# Table: volumes per atom for crystals that contain aluminium

Below are 10 crystals that contain aluminium with their volumes per atom, as calculated in VASP 6.6.1 with r2SCAN+rVV10. The mean atomic mass is simply derived from the formula, so it does not depend on the calculations.

```
crystal     structure  mean atomic mass (u)  volume per atom (Å³)
Al2TlAs3         Cmmm                  80.5                  22.6
Al2Ru           Pn-3m                  51.7                  25.0
AlN       zinc blende                  20.5                  10.4
AlGa2P3          Cmmm                  43.2                  19.1
Al2GaN3          Imm2                  27.6                  10.7
GaAl3N4        P4/mmm                  25.8                   8.5
AlCo        CsCl type                  43.0                  11.2
AlNi        CsCl type                  42.8                  11.7
Al2O3            R-3c                  20.4                   8.4
Al2SbP3         P-3m1                  44.8                  17.9
```

On the whole, the volume per atom and the mean atomic mass go up together: a larger volume per atom tends to come with a higher mean atomic mass. Al2Ru and Al2TlAs3 go the other way. Although the volume per atom of Al2Ru (25.0 Å³) is larger than that of Al2TlAs3 (22.6 Å³), the mean atomic mass of Al2Ru (51.7 u) is lower than that of Al2TlAs3 (80.5 u). Looking at the 3 crystals that contain nitrogen, their volume per atom averages 9.9 Å³. The other crystals average 16.6 Å³. Of all crystals in the table, Al2Ru has the largest volume per atom (25.0 Å³) and Al2O3 the smallest volume per atom (8.4 Å³).